Films that contain oxygen: ionisation energy, electron affinity and band gap

For each of 16 films that contain oxygen, the table gives the ionisation energy, electron affinity and band gap as calculated with HSE06@PBE in GPAW 26.7.0. Before these calculations, the crystal structures were relaxed with PBE.

\begin{tabular}{lrrrrr}
\hline
crystal & crystal structure & film & ionisation energy (eV) & electron affinity (eV) & band gap (eV) \\
\hline
GeO2(001) & rutile & 4.4 Å & 8.3 & 6.36 & 1.99 \\
GeSnO4(010) & Cmmm & 10.0 Å & 8.5 & 6.32 & 2.22 \\
CdSnO3(100) & C2/m & 17.4 Å & 8.1 & 6.07 & 2.07 \\
SnSiO4(100) & – & 9 Å, O at the surface & 8.8 & 5.19 & 3.59 \\
ZnO(10-10) & – & 14 Å, Zn at the surface & 7.3 & 4.86 & 2.46 \\
Mg2ZnCdO4(010) & Amm2 & 16.0 Å & 7.0 & 4.52 & 2.52 \\
BiAsO4(001) & I4\_1/a & 8.9 Å & 8.3 & 4.41 & 3.89 \\
AlAuO2(10-10) & P6\_3/mmc & 7.6 Å & 5.3 & 4.16 & 1.15 \\
WPbO4(001) & I4\_1/a & 9.2 Å & 8.1 & 3.46 & 4.69 \\
LiNbO3(11-20) & R3c & 7.8 Å & 8.3 & 3.42 & 4.92 \\
TaAlO4(001) & P2/c & 9.9 Å & 8.0 & 3.19 & 4.82 \\
HfO2(100) & Pca2\_1 & 7.9 Å & 8.3 & 2.45 & 5.87 \\
HfSiO4(100) & I-4m2 & 5.6 Å & 7.2 & 2.27 & 4.96 \\
LuYO3(11-20) & P3m1 & 3.6 Å & 6.0 & 1.73 & 4.29 \\
YNbO4(110) & C2/c & 14.4 Å & 6.7 & 1.18 & 5.49 \\
Li2CO3(001) & C2/c & 8.7 Å & 7.5 & 0.76 & 6.73 \\
\hline
\end{tabular}

The values of band gap span the interval between AlAuO2(10-10), with 1.15 eV, and Li2CO3(001), with 6.73 eV. There is a general tendency for a larger band gap to be accompanied by a smaller electron affinity. One departure from the tendency involves SnSiO4(100) and AlAuO2(10-10). Although SnSiO4(100) has the larger band gap of the two, at 3.59 eV against 1.15 eV, its electron affinity of 5.19 eV is larger than the 4.16 eV of AlAuO2(10-10). The comparison of LiNbO3(11-20) with LuYO3(11-20) gives a further exception. The band gap is 4.92 eV for LiNbO3(11-20) and 4.29 eV for LuYO3(11-20), so LiNbO3(11-20) has the larger band gap, yet its electron affinity of 3.42 eV is larger than the value of 1.73 eV for LuYO3(11-20). Averaged over the 3 crystals that contain tin, the band gap is 2.63 eV. For the others the mean is 4.14 eV.